Data on electron affinity, ionisation energy and band gap for films with (0001) faces

Calculations with HSE06 in VASP gave the electron affinity, ionisation energy and band gap shown here for 21 films with (0001) faces. Lattice parameters and atomic positions come from an earlier relaxation with PBEsol.

```
crystal           crystal structure                               film  electron affinity (eV)  ionisation energy (eV)  band gap (eV)
Ge4F(0001)                        –   13 Å, H-capped, F at the surface                    6.62                    7.46           0.84
GeO2(0001)                   P3_221                              5.7 Å                    5.79                    9.31           3.52
SnO2(0001)                   P3_121                              8.3 Å                    5.24                    8.58           3.34
Sn3N4(0001)                  P6_3/m                              6.9 Å                    4.91                    5.85           0.94
Ge4Br(0001)                       –  13 Å, H-capped, Br at the surface                    4.91                    5.75           0.84
Ge3N4(0001)                  P6_3/m                              7.7 Å                    4.79                    6.77           1.98
In2O3(0001)                    R-3c                              7.2 Å                    4.73                    7.80           3.07
Ge15P2N18(0001)                   –              8 Å, P at the surface                    4.39                    6.54           2.15
Na3Bi(0001)                P6_3/mmc                             19.3 Å                    2.72                    3.12           0.40
Sc2O3(0001)                   P-3m1                             11.1 Å                    2.31                    7.98           5.67
LaCl3(0001)                  P6_3/m                              6.5 Å                    2.24                    7.67           5.43
Ba9GaIn2N9(0001)                  –             8 Å, In at the surface                    2.09                    3.51           1.42
Li3Bi(0001)                P6_3/mmc                             12.7 Å                    2.09                    3.26           1.17
Al3InO6(0001)                     –             9 Å, In at the surface                    2.07                    5.53           3.45
Na3Sb(0001)                P6_3/mmc                              4.7 Å                    1.96                    3.07           1.11
Al3GaO6(0001)                     –             9 Å, Ga at the surface                    1.94                    7.54           5.60
Nd2O3(0001)                   P-3m1                              6.0 Å                    1.90                    5.92           4.02
Mg3P2(0001)                   P-3m1                             13.0 Å                    1.83                    4.26           2.43
Ba9Sc2GaN9(0001)                  –             8 Å, Sc at the surface                    1.75                    2.87           1.12
Gd2O3(0001)                   P-3m1                             17.5 Å                    1.69                    6.95           5.26
Al2O3(0001)                    R-3c                              6.5 Å                    1.60                    8.36           6.76
```

Of all entries, Al2O3(0001) has the largest band gap, 6.76 eV, and Na3Bi(0001) the smallest band gap, 0.40 eV. A larger band gap mostly goes with a higher ionisation energy in this set. Against the trend, Mg3P2(0001), although its band gap (2.43 eV) is larger than that of Ge4F(0001) (0.84 eV), has an ionisation energy of 4.26 eV, which is lower than the 7.46 eV of Ge4F(0001). The comparison of Al3InO6(0001) with Ge3N4(0001) is also not in line with the tendency: Al3InO6(0001) has the larger band gap of the two (3.45 eV for Al3InO6(0001), 1.98 eV for Ge3N4(0001)), and nevertheless its ionisation energy is lower (5.53 eV for Al3InO6(0001), 6.77 eV for Ge3N4(0001)). For the 9 entries that contain oxygen, the mean band gap is 4.52 eV, compared with 1.65 eV for all other entries.